### A table of c-axis phonon-limited electron mobility at 300 K and lattice parameter a for crystals of space group R3m

The following table gives 15 crystals of space group R3m together with their c-axis phonon-limited electron mobility at 300 K and lattice parameter a, as obtained from PBEsol calculations run in Quantum ESPRESSO. Mobilities combine HSE06 bands (VASP) with GGA electron–phonon couplings (Quantum ESPRESSO).

```
crystal    c-axis phonon-limited electron mobility at 300 K (cm²/(V s))  a (Å)
YInSeS                                                             30.2  3.988
ScAlN2                                                             50.2  3.249
ScAl2InN4                                                         120.5  3.056
Sc2AlInN4                                                         173.3  3.129
ZnBeSe2                                                           203.2  3.806
InBSbP                                                            329.3  3.899
ZnSiN2                                                            498.3  3.056
ZnCdSeS                                                           561.6  4.016
ScInN2                                                            634.2  3.487
ScGaN2                                                            649.6  3.303
ZnBeTeSe                                                          831.7  3.976
Al2GaInN4                                                         912.5  3.216
GaAlN2                                                           1319.7  3.140
InAlN2                                                           1359.7  3.298
GaInP2                                                           1770.6  4.001
```

The c-axis phonon-limited electron mobility at 300 K is highest for GaInP2 (1770.6 cm²/(V s)) and lowest for YInSeS (30.2 cm²/(V s)). We looked for a connection between c-axis phonon-limited electron mobility at 300 K and lattice parameter a in these data but found none that is clear. Compare ScAlN2 50.2 cm²/(V s), ScGaN2 649.6 cm²/(V s), ScInN2 634.2 cm²/(V s). These crystals differ in one element only, taken from successive periods of the same group, yet the c-axis phonon-limited electron mobility at 300 K does not move steadily one way.